### The volume per atom and density of crystals of space group I-4m2

The table below lists the volume per atom and density of 6 crystals of space group I-4m2, which I calculated with PBEsol+D3(BJ) in VASP 6.6.1.

| crystal | volume per atom (Å³) | density (g/cm³) |
|---|---|---|
| Hg5TeSe4 | 29.12 | 8.25 |
| Hg3Te2Se | 31.55 | 8.21 |
| Cd5TeSe4 | 28.43 | 5.87 |
| Zn5TeSe4 | 22.73 | 5.63 |
| Mg5TeSe4 | 26.58 | 3.53 |
| CO2 | 7.98 | 3.05 |

If we sort the table by density, CO2 comes at one end with 3.05 g/cm³ and Hg5TeSe4 at the other with 8.25 g/cm³. Where the density is higher, the volume per atom is mostly larger as well.

I would point to Hg5TeSe4 and Hg3Te2Se as a case that goes against this. Although Hg5TeSe4 has the higher density (8.25 g/cm³, compared with 8.21 g/cm³), its volume per atom (29.12 Å³) is smaller than that of Hg3Te2Se (31.55 Å³). In these notes the density is always mean atomic mass divided by volume per atom, in u over Å³, times 1.6605 for g/cm³. Going down the group in the series Zn5TeSe4 5.63 g/cm³, Cd5TeSe4 5.87 g/cm³, Hg5TeSe4 8.25 g/cm³, the density rises at every step.